**Band gaps across a set of crystals that contain bromine**

For 12 crystals that contain bromine, the table gives band gaps as calculated with PBE+D3 in PySCF. All structures come from an earlier relaxation with PBEsol, a different method. Mean atomic masses are taken from the formula and are not results of the calculations.

```
crystal,structure,band gap (eV),mean atomic mass (u)
CsSnI2Br,P4/mmm,0.1,117.1
CsPbBr3,cubic perovskite,1.7,116.0
CsPbBr3,Amm2,1.8,116.0
CsPbBr3,I4/mcm,1.9,116.0
Ca2BrN,R-3m,2.5,43.5
CsPbBr3,Pnma,2.9,116.0
K4IBr2Cl,I4/mmm,4.0,59.8
RbBr,CsCl type,4.2,82.7
CsK3Br4,Pm-3m,4.2,71.2
CsKBr2,P4/mmm,4.3,83.0
K4Br3Cl,Im-3m,4.4,53.9
KBr,rock salt,4.6,59.5
```

Crystals with a higher mean atomic mass mostly have a smaller band gap, though not without exceptions. Against the trend, the band gap of CsKBr2 (4.3 eV) is larger than that of Ca2BrN (2.5 eV), even though the mean atomic mass of CsKBr2 is higher, 83.0 u against 43.5 u.

Band gaps calculated with PBE+D3 are usually smaller than measured ones.